Listed below are maximum atomic spin moment and maximum gap near the Fermi level of 7 point defects in crystals that contain oxygen. All values were calculated with PW91 using GPAW. The crystal structures were relaxed beforehand with PBEsol.

| crystal | crystal structure | defect | max. spin moment of an atom (μB) | max. gap near the Fermi level (eV) |
|---|---|---|---|---|
| Na2CO3 | C2/m | 25% B | 0.173 | 3.935 |
| MgGeO3 | R-3 | Mg vacancy, cell of 39 atoms | 0.179 | 3.792 |
| AlGaO3 | C2/m | Pb-doped, cell of 30 atoms | 0.190 | 1.534 |
| Zn2Sn3O8 | P6_3mc | Zn vacancy (4-fold site), cell of 25 atoms | 0.264 | 1.574 |
| Al2O3 | R-3c | As-doped, cell of 40 atoms | 0.292 | 2.382 |
| ZnCr2O4 | spinel | Zn vacancy, cell of 27 atoms | 2.563 | 0.557 |
| FeOF | Pmn2_1 | F vacancy, cell of 23 atoms | 3.513 | 0.345 |

Maximum atomic spin moment ranges from 0.173 μB for Na2CO3 with 25% B to 3.513 μB for the F vacancy in FeOF. Maximum gap near the Fermi level and maximum atomic spin moment tend to move in opposite directions in this table. The tendency fails for As-doped Al2O3 and Pb-doped AlGaO3: maximum gap near the Fermi level 2.382 eV against 1.534 eV, maximum atomic spin moment 0.292 μB against 0.190 μB. The crystal with the larger maximum gap near the Fermi level, As-doped Al2O3, has the larger maximum atomic spin moment.